# Table of density and effective electron mass for crystals of three elements

For 14 crystals of three elements the calculated density and effective electron mass are given below. The calculations used revTPSS and were run in VASP 6.6.1.

```
crystal,structure,density (g/cm³),electron mass (mₑ)
Na3NbS4,I-43m,2.66,1.14
Sc2CdS4,spinel,3.49,0.26
VCu3S4,P-43m,3.97,1.79
Al3Sb2As,P3m1,4.05,0.12
MgZn2O3,R3,4.70,0.21
GaIn3S6,R3,4.73,0.08
TlReS4,I4_1/amd,4.76,0.69
InAlSb2,P-4m2,4.98,0.05
KLuS2,R-3m,5.08,0.46
ZnCdTe2,P-4m2,5.73,0.09
CsLuS2,R-3m,6.05,0.40
CaHfO3,cubic perovskite,6.49,0.49
VTl3Se4,I-43m,7.01,1.38
HfSnO4,I4_1/a,8.86,0.36
```

Density and effective electron mass do not appear to be connected in any clear way here. The highest density in the table belongs to HfSnO4 (8.86 g/cm³), the lowest to Na3NbS4 (2.66 g/cm³).